Band gaps of crystals that contain lithium

We report here the band gaps of 16 crystals that contain lithium, as calculated at the BLYP level in VASP 6.6.1. All calculations were carried out on structures relaxed beforehand with PBEsol. The mean atomic mass is not a calculated quantity but follows directly from the chemical formula.

| crystal | structure | band gap (eV) | mean atomic mass (u) |
|---|---|---|---|
| Li2MnO2 | Immm | 0.000 | 20.2 |
| Li2FeO2 | Immm | 0.000 | 20.3 |
| Li2NiO2 | Immm | 0.748 | 20.9 |
| LiCl | rock salt | 6.737 | 21.2 |
| NaLi3Cl4 | Pm-3m | 6.138 | 23.2 |
| NaLiCl2 | P4/mmm | 5.737 | 25.2 |
| Li5BrCl4 | R-3m | 5.428 | 25.6 |
| Na3LiCl4 | Pm-3m | 5.444 | 27.2 |
| LiGaS2 | Pna2_1 | 3.002 | 35.2 |
| LiGaSeS | Pmn2_1 | 0.745 | 46.9 |
| Li2PtO2 | Immm | 1.733 | 48.2 |
| NaLiAl2Se4 | C222_1 | 2.686 | 50.0 |
| LiCd | Fd-3m | 0.000 | 59.7 |
| NaLiGa2Se4 | C222_1 | 1.940 | 60.7 |
| LiInSe2 | I-42d | 1.701 | 69.9 |
| NaLiIn2Se4 | C222_1 | 1.512 | 71.9 |

The band gap diminishes with each step down the group in the series NaLiAl2Se4 2.686 eV, NaLiGa2Se4 1.940 eV, NaLiIn2Se4 1.512 eV, in which all other elements are kept the same. The data show no consistent trend linking the mean atomic mass to the band gap.